The table below lists the work function, surface energy and mean nearest-neighbour distance of 14 films that contain silicon. All values were calculated with PBEsol in VASP 6.6.1.

| crystal | crystal structure | film | work function (eV) | surface energy (J/m²) | mean nearest-neighbour distance (Å) |
|---|---|---|---|---|---|
| Mg2PtSi(10-10) | P6_3/mmc | 11.1 Å | 3.787 | 1.554 | 2.559 |
| TiIrSi(010) | Pnma | 3.8 Å | 4.636 | 2.546 | 2.438 |
| HfNiSi(110) | half-Heusler | 6.1 Å | 4.158 | 2.555 | 2.385 |
| ZrPtSi(001) | Pnma | 7.5 Å | 3.961 | 2.542 | 2.549 |
| HfPdSi(010) | Pnma | 5.8 Å | 4.427 | 2.527 | 2.521 |
| NiSi2(111) | fluorite | 6.2 Å | 4.567 | 1.259 | 2.305 |
| Nb4CoSi(101) | P4/mcc | 5.8 Å | 4.068 | 2.715 | 2.499 |
| TiTaSi2(11-20) | R-3m | 7.1 Å | 4.572 | 2.053 | 2.491 |
| TiNiSi2(100) | Pmn2_1 | 3.8 Å | 4.564 | 1.706 | 2.357 |
| Ti2CoPtSi2(010) | P2_1/m | 5.6 Å | 4.644 | 2.699 | 2.387 |
| ScNbSi2(100) | Pmn2_1 | 7.3 Å | 3.906 | 2.025 | 2.502 |
| PdSi(001) | Pnma | 6.1 Å | 4.584 | 1.791 | 2.409 |
| MnSi(001) | P2_13 | 8.9 Å | 4.343 | 2.467 | 2.311 |
| Ti2Si3Ge(110) | C222_1 | 11.9 Å | 4.815 | 1.909 | 2.519 |

In this table, the mean nearest-neighbour distance and the surface energy show no clear relation to each other. Although HfPdSi(010) and Ti2Si3Ge(110) share almost the same mean nearest-neighbour distance (2.521 Å against 2.519 Å), the surface energy of HfPdSi(010) is 2.527 J/m² and that of Ti2Si3Ge(110) is 1.909 J/m².